Lattice parameter a and density of crystals of space group Pnnm

The lattice parameter a and density of 11 crystals of space group Pnnm were calculated with PET-MAD-S 1.6+D3(BJ), using UPET 0.3.1, and are given in the table.

| crystal | a (Å) | density (g/cm³) |
|---|---|---|
| Bi2S3 | 3.933 | 6.7 |
| CN | 3.940 | 3.5 |
| FeS2 | 4.395 | 5.0 |
| InS | 4.526 | 5.1 |
| InSe | 4.699 | 6.1 |
| FeP2 | 4.939 | 5.3 |
| OsP2 | 5.086 | 9.7 |
| RuP2 | 5.107 | 6.3 |
| RuAs2 | 5.427 | 8.3 |
| MgNb2S4 | 5.774 | 4.5 |
| GaTeCl | 5.873 | 4.4 |

Lattice parameter a spans from 3.933 Å for Bi2S3 to 5.873 Å for GaTeCl. In this set, density does not follow lattice parameter a in any clear way. With lattice parameter a at 3.933 Å for Bi2S3 and 3.940 Å for CN, density still separates them: 6.7 g/cm³ and 3.5 g/cm³.